This table gives calculated values of the mean nearest-neighbour distance, density and formation energy for 9 crystals of three elements. The calculations were carried out with LDA in VASP 6.6.1.

```
crystal   structure  mean nearest-neighbour distance (Å)  density (g/cm³)  formation energy (eV/atom)
Nb4ZnPt        C2/m                                 2.77            10.70                       -0.10
InNiAg         P3m1                                 2.65            10.28                       -0.03
Hf3TiO8       P-4m2                                 2.01             9.61                       -3.80
Fe4Si3Ge         R3                                 2.27             7.29                       -0.59
BiSbSe3         R3m                                 2.85             7.16                       -0.31
SrRhGe3        I4mm                                 2.58             6.99                       -0.65
ScCoSi         Pnma                                 2.40             5.29                       -0.95
TiMnO4         Cmmm                                 1.88             4.86                       -2.69
RbLaF4         R-3m                                 2.40             4.71                       -3.93
```

In general, the mean nearest-neighbour distance is larger where the formation energy is higher, with some exceptions. Not every pair follows this rule. With -0.03 eV/atom against -0.31 eV/atom, InNiAg has a higher formation energy than BiSbSe3, but its mean nearest-neighbour distance is smaller: 2.65 Å compared with 2.85 Å. The same kind of departure appears when TiMnO4 is compared with RbLaF4. At -2.69 eV/atom, the formation energy of TiMnO4 is higher than that of RbLaF4, which is -3.93 eV/atom, but the mean nearest-neighbour distance of TiMnO4, at 1.88 Å, is smaller than the value of 2.40 Å for RbLaF4. Of all the entries, TiMnO4 shows the smallest mean nearest-neighbour distance and BiSbSe3 the largest, with values of 1.88 Å and 2.85 Å respectively.